Density of states near the Fermi level and mean nearest-neighbour distance across a set of crystals of space group P3m1 that contain nitrogen

Calculated with PBE+D3(BJ) in VASP, the density of states near the Fermi level and mean nearest-neighbour distance of 7 crystals of space group P3m1 that contain nitrogen are collected in the table below. Some of these crystals exist only on paper, and calculations like these do not tell whether all of them can be made.

| crystal | DOS within 0.2 eV of the Fermi level (states/eV per atom) | mean nearest-neighbour distance (Å) |
|---|---|---|
| YAlB2N4 | 0.383 | 1.79 |
| AlB3PN3 | 0.094 | 1.68 |
| B2PN | 0.147 | 1.71 |
| CuBiNF | 0.627 | 2.06 |
| AuBiNF | 0.426 | 2.27 |
| AgBiNF | 0.507 | 2.21 |
| AlAgNF | 0.470 | 1.96 |

The largest mean nearest-neighbour distance in the table belongs to AuBiNF (2.27 Å), the smallest to AlB3PN3 (1.68 Å). In general, a higher density of states near the Fermi level goes with a larger mean nearest-neighbour distance in this table. An exception is CuBiNF against AuBiNF: CuBiNF has the higher density of states near the Fermi level of the two (0.627 states/eV per atom against 0.426 states/eV per atom), yet its mean nearest-neighbour distance of 2.06 Å is smaller than that of AuBiNF (2.27 Å). For CuBiNF 2.06 Å, AgBiNF 2.21 Å, AuBiNF 2.27 Å, which differ only in one element taken further down its group, the mean nearest-neighbour distance goes up at each step.